**Net spin moment per atom, degree of spin polarisation near the Fermi level and density of states near the Fermi level in a set of crystals that contain cobalt**

Using rVV10 in VASP 6.6.1, the net spin moment per atom, degree of spin polarisation near the Fermi level and density of states near the Fermi level were calculated for 9 crystals that contain cobalt, and these values make up the table below. The crystal structures used here had already been relaxed with PBE before these calculations were carried out.

```
crystal      structure  net moment per atom (μB)  degree of spin polarisation (%)  DOS within 0.2 eV of the Fermi level (states/eV per atom)
Co3Ni2Pd2          R3m                      1.02                               72                                                      1.321
Mn3Co3Pt2         P4mm                      1.99                               28                                                      1.165
CoPt            P4/mmm                      1.11                               62                                                      1.110
Fe4Co3Ni        I4/mmm                      2.08                               73                                                      1.091
FeCoNiPt          Pmmm                      1.38                               46                                                      0.665
Sr2Co2O5        P4/mmm                      0.56                               87                                                      0.644
Hf3Co3Si2Ge      P-62m                      0.09                                6                                                      0.635
CoNiSn2           Pmm2                      0.10                               50                                                      0.577
Sr2CoWS6         Fm-3m                      0.11                                4                                                      0.410
```

Of all the crystals in the table, Co3Ni2Pd2 has the highest density of states near the Fermi level at 1.321 states/eV per atom, while Sr2CoWS6 has the lowest density of states near the Fermi level at 0.410 states/eV per atom. In most cases, the crystals with a higher density of states near the Fermi level are also the ones whose net spin moment per atom is larger, so the two properties tend to rise together. Co3Ni2Pd2 does not follow this trend, however: its density of states near the Fermi level is higher than that of Fe4Co3Ni (1.321 states/eV per atom against 1.091 states/eV per atom), yet its net spin moment per atom, 1.02 μB, is smaller than the 2.08 μB of Fe4Co3Ni. With a density of states near the Fermi level of 1.110 states/eV per atom, CoPt is very close to Fe4Co3Ni at 1.091 states/eV per atom, yet the net spin moment per atom of CoPt is 1.11 μB compared with 2.08 μB for Fe4Co3Ni.